## Results for crystals of space group P-6m2: elastic constant C11, Young's modulus and mean nearest-neighbour distance

Calculations with PET-OMat-S in UPET 0.3.1 yield the elastic constant C11, Young's modulus and mean nearest-neighbour distance of the 16 crystals of space group P-6m2 in the table.

| crystal | C11 (GPa) | Young's modulus (GPa) | mean nearest-neighbour distance (Å) |
|---|---|---|---|
| Cs6AsP | 12.6 | 9 | 3.6887 |
| K6AsP | 21.2 | 15 | 3.3603 |
| Na6SiS | 26.6 | 12 | 2.9445 |
| CuAgSn2 | 77.3 | 44 | 2.6948 |
| Y2Se2S | 89.1 | 44 | 2.7751 |
| Sr2AgAuSb2 | 107.2 | 63 | 3.0127 |
| TiGa2Ag | 144.0 | 131 | 2.7780 |
| Ni2SbAs | 158.5 | 101 | 2.5030 |
| Al5Co3Rh2 | 198.6 | 90 | 2.5791 |
| ScVAlC | 202.1 | 174 | 2.3130 |
| Mn2CoRuGe2 | 252.0 | 93 | 2.4670 |
| Ta6AlSiC4 | 385.3 | 345 | 2.2908 |
| TaFeN2 | 510.4 | 202 | 2.1689 |
| HfTaNb2N4 | 536.7 | 416 | 2.2209 |
| VWB4 | 567.1 | 524 | 1.9063 |
| TaV4N5 | 667.5 | 591 | 2.0922 |

A larger mean nearest-neighbour distance mostly goes with a lower elastic constant C11. A counterexample is Sr2AgAuSb2, whose mean nearest-neighbour distance of 3.0127 Å is larger than the 2.6948 Å of CuAgSn2, while its elastic constant C11, 107.2 GPa, is higher than the 77.3 GPa found for CuAgSn2. In the table, the largest mean nearest-neighbour distance belongs to Cs6AsP (3.6887 Å) and the smallest mean nearest-neighbour distance to VWB4 (1.9063 Å). Such calculations leave open whether each crystal here can actually be made, and a few are known only on paper.